Calculated values of the lattice parameter a and band gap are reported for 6 crystals of space group Fm-3m that contain sulfur. Quantum ESPRESSO 7.5 was used throughout, with LDA as the method. The values of the mean atomic mass follow from the formula of each crystal and are not computed quantities.

```
crystal,a (Å),mean atomic mass (u),band gap (eV)
Ca2MgSO6,7.23,23.3,3.314
Sr2MgSO6,7.41,32.8,2.638
Ba2MgSO6,7.70,42.7,1.775
Ba2LaSbS6,10.21,72.8,0.208
La2TiFeS6,9.01,57.4,0.000
Ba2ScSbS6,9.81,63.4,0.000
```

For Ca2MgSO6 3.314 eV, Sr2MgSO6 2.638 eV, Ba2MgSO6 1.775 eV, where one element is replaced by the next heavier member of its group, the band gap becomes smaller at each step. In most cases, the band gap is smaller where the mean atomic mass is higher. A deviation is observed for Ba2LaSbS6 compared with La2TiFeS6. Its mean atomic mass is higher (72.8 u against 57.4 u), but its band gap (0.208 eV) is larger than that of La2TiFeS6 (0.000 eV). Averaged over the 3 crystals that contain oxygen, the band gap is 2.576 eV. For the rest of the table, the average is 0.069 eV.